Calculated Fermi velocity and density of states near the Fermi level of crystals that contain gold

Calculations with MS2 in VASP 6.6.1 gave the Fermi velocity and density of states near the Fermi level of the 9 crystals that contain gold in this table. The structures had been relaxed beforehand with a different method, PBEsol. Unlike the other columns, the mean atomic mass comes from the formula, not from the calculations.

| crystal | structure | mean atomic mass (u) | mean Fermi velocity (×10⁵ m/s) | DOS within 0.2 eV of the Fermi level (states/eV per atom) |
|---|---|---|---|---|
| InAuSb2 | P3m1 | 138.8 | 6.6 | 0.53 |
| AgAu2Sn | P-6m2 | 155.1 | 8.1 | 0.50 |
| CuAu2Sn | P-6m2 | 144.0 | 9.5 | 0.35 |
| InAuO | P4/mmm | 109.3 | 6.2 | 0.35 |
| AuSn | NiAs type | 157.8 | 11.5 | 0.32 |
| CuAu | P4/mmm | 130.3 | 10.9 | 0.31 |
| InCuAu2 | P3m1 | 143.1 | 8.8 | 0.27 |
| InAgAu2 | P3m1 | 154.2 | 10.5 | 0.24 |
| YAuSeO | R3m | 95.2 | 2.5 | 0.20 |

- Of these, AuSn has the highest Fermi velocity (11.5 ×10⁵ m/s) and YAuSeO the lowest Fermi velocity (2.5 ×10⁵ m/s).
- Where the mean atomic mass is higher, the Fermi velocity tends to be higher as well.
- AgAu2Sn and CuAu go against it. Although the mean atomic mass of AgAu2Sn (155.1 u) is higher than that of CuAu (130.3 u), its Fermi velocity (8.1 ×10⁵ m/s) is lower than the 10.9 ×10⁵ m/s of CuAu.